# Notes on electron mean free path at 300 K, mean nearest-neighbour distance and density of states near the Fermi level of crystals with the fluorite structure

I used the unnamed code with PBEsol to calculate the electron mean free path at 300 K, mean nearest-neighbour distance and density of states near the Fermi level of the 7 crystals with the fluorite structure in this table.

| crystal | electron mean free path at 300 K (nm) | mean nearest-neighbour distance (Å) | DOS within 0.2 eV of the Fermi level (states/eV per atom) |
|---|---|---|---|
| MoH2 | 3 | 1.892 | 0.40 |
| NbH2 | 8 | 1.956 | 0.32 |
| IrSn2 | 8 | 2.749 | 0.44 |
| CoSi2 | 11 | 2.300 | 0.34 |
| ScH2 | 12 | 2.046 | 0.23 |
| LuH2 | 12 | 2.147 | 0.19 |
| NiSi2 | 13 | 2.334 | 0.30 |

- The electron mean free path at 300 K ranges from 3 nm for MoH2 to 13 nm for NiSi2.
- Sorting by density of states near the Fermi level roughly reverses the order by electron mean free path at 300 K, since higher densities of states near the Fermi level tend to come with shorter electron mean free paths at 300 K.
- An exception is NiSi2: its density of states near the Fermi level is higher than that of LuH2 (0.30 states/eV per atom against 0.19 states/eV per atom), yet its electron mean free path at 300 K is longer (13 nm against 12 nm).